Calculations with PET-OMAD-S+D3(BJ) in UPET 0.3.1 were carried out for 9 crystals that contain cadmium, and the resulting mean nearest-neighbour distance, elastic constant C33 and shear modulus are tabulated below.

```
crystal      structure  mean nearest-neighbour distance (Å)  C33 (GPa)  shear modulus (GPa)
CdTe          wurtzite                               2.7763      72.17                12.44
Mg2ZnCdTe4        P3m1                               2.6958      73.59                12.80
InCd2CuSe4       I-42m                               2.4563      75.46                16.59
CdSe          wurtzite                               2.6058      86.61                12.94
Mg2Cd2TeS3         R3m                               2.4824      88.02                14.96
CdS           wurtzite                               2.4981      97.99                15.01
ZnCdSe2           P3m1                               2.4659     107.48                18.70
Zn4CdTe2Se3        R3m                               2.4842     108.40                20.92
Zn4CdS5            R3m                               2.3130     144.37                28.56
```

Of the crystals listed, Zn4CdS5 has the highest shear modulus (28.56 GPa), while CdTe has the lowest shear modulus (12.44 GPa). On the whole, a higher shear modulus is accompanied by a higher elastic constant C33, though some exceptions occur. An exception to this is found in InCd2CuSe4 and Mg2Cd2TeS3. The shear modulus of InCd2CuSe4 is higher (16.59 GPa against 14.96 GPa), yet its elastic constant C33 is lower, at 75.46 GPa compared with 88.02 GPa. For the 4 crystals that contain zinc, the shear modulus averages 20.25 GPa. The remaining crystals average 14.39 GPa. The series CdS 15.01 GPa, CdSe 12.94 GPa, CdTe 12.44 GPa may be considered. A single element is replaced by the next one down its group each time, and the shear modulus is found to decrease at every step.